# Crystals of space group Immm that contain tellurium: lattice parameter c, volume per atom and density

Calculated values of lattice parameter c, volume per atom and density for 7 crystals of space group Immm that contain tellurium follow. All runs used r2SCAN in the unnamed plane-wave code.

```
crystal,c (Å),volume per atom (Å³),density (g/cm³)
SnPb2TeSe2,13.2400,30.42,7.448
In3SbTe2,13.1545,29.39,6.794
HgPb2TeSe2,13.0351,29.15,8.551
CdPb2TeSe2,13.0033,28.90,7.779
MgPb2TeSe2,12.9896,28.23,7.100
ZnPb2TeSe2,12.8662,27.28,7.763
Sr2NiTeO6,9.7409,14.41,5.271
```

Ranking the crystals by lattice parameter c gives the same sequence as ranking them by volume per atom. Moving one element down its group gives ZnPb2TeSe2 12.8662 Å, CdPb2TeSe2 13.0033 Å, HgPb2TeSe2 13.0351 Å. The lattice parameter c rises throughout.